### Table of minimum optical phonon frequency and formation energy: crystals that contain silicon

Below are minimum optical phonon frequency and formation energy for 12 crystals that contain silicon. The values come from PBEsol calculations run in VASP.

```
crystal       structure  min. optical phonon at Γ (cm⁻¹)  formation energy (eV/atom)
SiGe2SnO8          C2/m                           155.32                      -1.995
Pd2SiGe            P4mm                           111.53                      -0.505
SiSn               R-3m                            50.74                       0.222
HfSi2SnO8          Immm                            58.61                      -2.609
TiSiSn2O8          Cmm2                           130.40                      -2.314
BaYSiH            P-6m2                            82.47                      -0.483
ZrSiGe2           P-4m2                           -39.13                       0.341
Si3Ge            Pmn2_1                            95.96                       0.009
WMoSi2Ge2        P4/mmm                           135.51                      -0.314
AlInSi     half-Heusler                           166.47                       0.272
MoSiSn           P3_212                           111.28                      -0.079
SiS2             rutile                           -91.84                      -0.407
```

Sorting by minimum optical phonon frequency does not bring out any clear order in formation energy. The table lists imaginary phonon frequencies as negative numbers. Any such value shows that the structure is not stable in this form.